This table gives calculated change in volume per atom and distance to the site's neighbours for 9 point defects in crystals that contain silicon. All values come from PBE calculations that we run in VASP.

```
crystal     crystal structure                                                                defect  change in volume (%)  mean distance to neighbours (Å)
NbSiC2                   P3m1                                                              16.7% Bi                   9.4                            2.513
HfSiGe2O8                Pmmm                                            In-doped, cell of 36 atoms                   3.8                            2.139
Co2Ni2SiGe                 Pm                                                              12.5% Au                   3.3                            2.685
PdSi                     Pnma                                                                25% Ga                   1.5                            2.646
SiGe4Sn                  P3m1                                            As-doped, cell of 36 atoms                   0.9                            2.567
HfNiSi                  I-4m2  Al-doped, −0.75% biaxial strain in the (001) plane, cell of 24 atoms                   0.8                            2.532
SiSn                     Pmma                                                              12.5% Ga                   0.5                            2.525
ZrSiC2                   P3m1                                             V-doped, cell of 32 atoms                   0.2                            2.008
Si2GeSn                 P-4m2  Sb-doped, +0.75% biaxial strain in the (001) plane, cell of 32 atoms                   0.1                            2.635
```

- We find no clear connection between the distance to the site's neighbours and the change in volume per atom of these crystals.
- If we split the table, the 3 crystals that contain tin reach a mean change in volume per atom of 0.5 %, and the rest reach 3.2 %.
- The distance to the site's neighbours is almost the same for NbSiC2 with 16.7% Bi (2.513 Å) and Al-doped HfNiSi (2.532 Å). Their changes in volume per atom, 9.4 % and 0.8 %, are clearly different.
- Of all the crystals here, NbSiC2 with 16.7% Bi shows the largest change in volume per atom, at 9.4 %, while Sb-doped Si2GeSn shows the smallest change in volume per atom, at 0.1 %.